Calculated band gaps of crystals of space group Cm

For 8 crystals of space group Cm, the band gaps were calculated with VASP at the LAK level. The results are given in the table. Prior to these calculations, the structures were relaxed with HSE06. Unlike the other quantities, the mean atomic mass follows from the composition alone and was not obtained from the calculations.

```
crystal      mean atomic mass (u)  band gap (eV)
Cd4Te2SeS                   102.0          1.108
Cd4SeS3                      78.1          1.714
Cu2AgC3S3N3                  34.1          2.227
Cd4Te3Se                    113.9          1.114
Cd4TeSeS2                    90.0          1.095
CuAg2C3S3N3                  37.8          2.199
Al4GaAsP4                    37.6          2.231
Ag3TeC3S2N3                  49.4          2.341
```

Crystals with a higher mean atomic mass tend to have a smaller band gap. Not every pair fits. For Cd4Te3Se the mean atomic mass is 113.9 u and the band gap is 1.114 eV. For Cd4TeSeS2 they are 90.0 u and 1.095 eV. The band gap of Cd4Te3Se is larger, although its mean atomic mass is higher.